We report the calculated ionisation energy, band gap and surface energy of 11 films that contain iodine. All values come from PBE runs in Quantum ESPRESSO.

| crystal | crystal structure | film | ionisation energy (eV) | band gap (eV) | surface energy (J/m²) |
|---|---|---|---|---|---|
| Ca2PI(11-20) | R-3m | 17.2 Å | 3.90 | 1.451 | 0.69 |
| Zn2As3I(001) | C2/c | 3.9 Å | 4.93 | 1.086 | 0.27 |
| K4I2O(100) | I4/mmm | 8.0 Å | 2.92 | 0.939 | 0.18 |
| ScSnSe2I(100) | I-4m2 | 4.5 Å | 5.72 | 1.648 | 0.17 |
| Li4IN(11-20) | R-3m | 3.9 Å | 3.51 | 1.369 | 0.14 |
| K2IBr(110) | P4/mmm | 5.9 Å | 5.28 | 3.373 | 0.12 |
| LiI(10-10) | wurtzite | 15.8 Å | 6.57 | 4.358 | 0.11 |
| CsI(110) | CsCl type | 16.5 Å | 4.95 | 3.346 | 0.11 |
| CuAuI2(11-20) | P3m1 | 4.4 Å | 4.95 | 1.663 | 0.01 |
| LaI3(10-10) | P6_3/m | 7.9 Å | 6.25 | 2.391 | 0.00 |
| Cu2ICl(010) | Pmc2_1 | 7.0 Å | 4.82 | 1.655 | -0.01 |

Crystals with a higher ionisation energy tend to have a larger band gap as well. ScSnSe2I(100) departs from this trend: its ionisation energy of 5.72 eV exceeds the 4.95 eV of CsI(110), yet its band gap of 1.648 eV is smaller than the 3.346 eV of CsI(110). The ionisation energy of Zn2As3I(001), 4.93 eV, is close to that of CsI(110), 4.95 eV. Their band gaps, 1.086 eV and 3.346 eV, are not.